Films with (110) faces compared by mean nearest-neighbour distance and work function

For 7 films with (110) faces, the table gives mean nearest-neighbour distance and work function. The values come from r2SCAN calculations that I run in the unnamed code.

```
crystal         crystal structure    film  mean nearest-neighbour distance (Å)  work function (eV)
Hf3CN2(110)                I4/mmm   6.9 Å                               2.2154                2.51
ZrTi2N2O(110)                I4mm   6.6 Å                               2.0840                2.19
TiVSi2Ge2(110)               F222   8.2 Å                               2.4905                4.12
HfC(110)                rock salt   8.2 Å                               2.2408                3.72
CrAl(110)                  P4/nmm  12.6 Å                               2.4335                4.67
VO2(110)                   rutile   9.6 Å                               1.8470                5.73
Sc2PtIr(110)               P4/mmm   4.5 Å                               2.6570                3.68
```

Of all the crystals here, VO2(110) comes out with the largest work function (5.73 eV), while ZrTi2N2O(110) has the smallest (2.19 eV). In this table, the mean nearest-neighbour distance does not follow the work function in any clear way.